## Transverse speed of sound and Poisson's ratio of crystals that contain hafnium, a worked exercise

For this exercise we take 9 crystals that contain hafnium and tabulate their transverse speed of sound and Poisson's ratio. Every value was calculated with PET-OMAD-S, using UPET.

```
crystal           structure  transverse speed of sound (km/s)  Poisson's ratio
Hf4Ti3N7               C2/m                             3.783             0.25
HfCu                   R-3m                             1.584             0.37
Lu2HfB6                R-3m                             4.096             0.17
HfTiC2               P4/nmm                             4.238             0.22
HfTaC                   R3m                             1.656             0.39
HfNbSiGe               Pmm2                             2.041             0.37
SrHfO3     cubic perovskite                             3.616             0.25
HfTaC2                  R3m                             2.355             0.36
ZrHfGe2O8               I-4                             3.552             0.32
```

As a general tendency, where the Poisson's ratio is higher, the transverse speed of sound is lower. Compare HfTiC2 with Lu2HfB6: HfTiC2 has the higher Poisson's ratio, 0.22 as against 0.17, and yet its transverse speed of sound (4.238 km/s) is higher than that of Lu2HfB6 (4.096 km/s). Of all the crystals listed, HfTaC has the highest Poisson's ratio (0.39) and Lu2HfB6 the lowest (0.17).